The table lists the volume per atom and density of 16 crystals that contain selenium, calculated with PET-MAD-S 1.6 in UPET 0.3.1. The mean atomic mass is not a calculated result but follows directly from the chemical formula.

| crystal | structure | volume per atom (Å³) | density (g/cm³) | mean atomic mass (u) |
|---|---|---|---|---|
| MgHg2TeSe2 | Immm | 24.650 | 7.983 | 118.50 |
| LiLu4AlSe8 | F-43m | 25.651 | 6.314 | 97.54 |
| Mg2SeS | Pmn2_1 | 24.468 | 2.708 | 39.91 |
| Zn3Te2Se | P-3m1 | 21.855 | 6.716 | 88.39 |
| AlCd2AgSe4 | Pmm2 | 26.913 | 5.210 | 84.44 |
| WMoSe6 | P4/mmm | 29.286 | 5.341 | 94.20 |
| Ga2HgSe4 | I-4 | 26.157 | 5.949 | 93.70 |
| CdHgTeSe | P3m1 | 32.305 | 6.677 | 129.89 |
| GaAgSeS | I2_12_12_1 | 23.083 | 5.191 | 72.16 |
| BaAg2SnSe4 | I222 | 28.513 | 5.734 | 98.46 |
| ZnPbSe2 | P-4m2 | 30.220 | 5.914 | 107.63 |
| NaGaSe2 | I4/mcm | 23.067 | 4.511 | 62.66 |
| ZrHfSe4 | Cmmm | 26.143 | 6.199 | 97.60 |
| TiSnSe4 | Imma | 24.915 | 5.359 | 80.41 |
| PtSe | P4_2/m | 19.876 | 11.448 | 137.03 |
| Ti4SeC | I-4m2 | 16.309 | 4.793 | 47.07 |

For most crystals in the table, a higher mean atomic mass is accompanied by a higher density. An exception to this tendency is BaAg2SnSe4: its mean atomic mass is higher than that of Zn3Te2Se (98.46 u against 88.39 u), yet its density is lower (5.734 g/cm³ against 6.716 g/cm³). The lower density of BaAg2SnSe4 compared with Zn3Te2Se is explained by its volume per atom, 28.513 Å³ against 21.855 Å³, which outweighs its heavier atoms. Of all entries, PtSe has the highest density, at 11.448 g/cm³, and Mg2SeS the lowest, at 2.708 g/cm³.